### Calculated density and volume per atom for crystals that contain thallium

We ran PBE calculations in the unnamed code on 9 crystals that contain thallium, and what you see in the table are the resulting density and volume per atom. The mean atomic mass isn't something we calculated. It follows directly from the formula.

| crystal | structure | density (g/cm³) | volume per atom (Å³) | mean atomic mass (u) |
|---|---|---|---|---|
| Tl2Br | R-3m | 7.89 | 34.28 | 163 |
| VTl | P4/mmm | 11.45 | 18.51 | 128 |
| TlF | Fmmm | 8.54 | 21.71 | 112 |
| TaTl | P6/mmm | 13.07 | 24.47 | 193 |
| LuTlAu4 | P4/mmm | 11.35 | 28.45 | 195 |
| TlMo | rock salt | 11.38 | 21.91 | 150 |
| Tl2Ru | I4/mmm | 12.79 | 22.07 | 170 |
| TlB8 | P6/mmm | 4.98 | 10.77 | 32 |
| Tl2Br | P6/mmm | 8.08 | 33.48 | 163 |

The volume per atom spans from 10.77 Å³ for TlB8 up to 34.28 Å³ for Tl2Br (R-3m). A crystal with a higher mean atomic mass here usually also has a larger volume per atom, though it isn't a strict rule. Not every crystal fits, though. TaTl has a mean atomic mass of 193 u against 163 u for Tl2Br (R-3m), but its volume per atom, at 24.47 Å³, is smaller than the 34.28 Å³ of Tl2Br (R-3m).